The minimum direct gap, ionisation energy and electron affinity given here for 10 films with (11-20) faces that contain silicon are results of HSE06 calculations carried out with VASP. Prior to these calculations, the structures had been relaxed with PBEsol.

| crystal | crystal structure | film | minimum direct gap (eV) | ionisation energy (eV) | electron affinity (eV) |
|---|---|---|---|---|---|
| TiSiC2(11-20) | P3m1 | 9.7 Å | 1.752 | 4.64 | 2.89 |
| SiGe3(11-20) | P3m1 | 7.9 Å, H-capped | 2.500 | 5.11 | 3.01 |
| Cd2Si2SbP3(11-20) | – | 8 Å, Sb at the surface | 1.128 | 5.17 | 4.21 |
| Si3Ge2Sn(11-20) | P3m1 | 6.0 Å, H-capped | 2.120 | 5.17 | 3.05 |
| SiGe(11-20) | wurtzite | 7.8 Å, H-capped | 2.859 | 5.20 | 2.83 |
| Si5Sn(11-20) | P3m1 | 6.0 Å, H-capped | 2.140 | 5.26 | 3.12 |
| Cd2Si2AsP3(11-20) | – | 8 Å, As at the surface | 1.310 | 5.41 | 4.32 |
| ZnSiCS(11-20) | R3m | 9.9 Å | 2.097 | 5.48 | 3.58 |
| Si3Ge(11-20) | P3m1 | 5.8 Å, H-capped | 3.197 | 5.60 | 2.70 |
| Si(11-20) | P6_3/mmc | 3.8 Å, H-capped | 4.006 | 6.15 | 2.25 |

An electron affinity of 4.32 eV is calculated for Cd2Si2AsP3(11-20), the largest value in the table. The smallest, 2.25 eV, belongs to Si(11-20). A tendency is seen for the electron affinity to be smaller in crystals whose minimum direct gap is larger. An exception is Si5Sn(11-20): its minimum direct gap is larger than that of TiSiC2(11-20) (2.140 eV against 1.752 eV), yet its electron affinity is larger (3.12 eV against 2.89 eV).